### Formation energy, maximum zone-centre phonon frequency without LO shift and lattice parameter a for a set of crystals of space group P-4m2 that contain arsenic

The table below gives the formation energy, maximum zone-centre phonon frequency without LO shift and lattice parameter a of 8 crystals of space group P-4m2 that contain arsenic, calculated with PET-OMat-S in UPET.

```
crystal     formation energy (eV/atom)  max. phonon at Γ, no LO shift (cm⁻¹)  a (Å)
Co2CuAuAs2                      0.1528                                 264.9  3.482
Ga2AsN                         -0.1616                                 443.2  3.636
Al2AsP                         -0.5482                                 403.4  3.972
GaAlAs2                        -0.4053                                 358.6  4.063
AlGa7As8                       -0.3503                                 368.4  4.069
AlSbAs2                         0.0351                                 301.1  4.179
In2AsP                         -0.2263                                 281.1  4.295
CuAsTe2                         0.0703                                 170.0  4.741
```

The maximum zone-centre phonon frequency without LO shift and the formation energy tend to move in opposite directions: crystals with a higher maximum zone-centre phonon frequency without LO shift mostly show a lower formation energy. For Ga2AsN and GaAlAs2 the tendency is reversed. The maximum zone-centre phonon frequency without LO shift is 443.2 cm⁻¹ for Ga2AsN and 358.6 cm⁻¹ for GaAlAs2, while the formation energy is -0.1616 eV/atom and -0.4053 eV/atom, so that the formation energy of Ga2AsN is higher despite its higher maximum zone-centre phonon frequency without LO shift. The highest formation energy belongs to Co2CuAuAs2 (0.1528 eV/atom), and the lowest formation energy to Al2AsP (-0.5482 eV/atom). Taking separately the 4 crystals that contain aluminium, I find a mean formation energy of -0.3172 eV/atom, compared with -0.0412 eV/atom for the other crystals.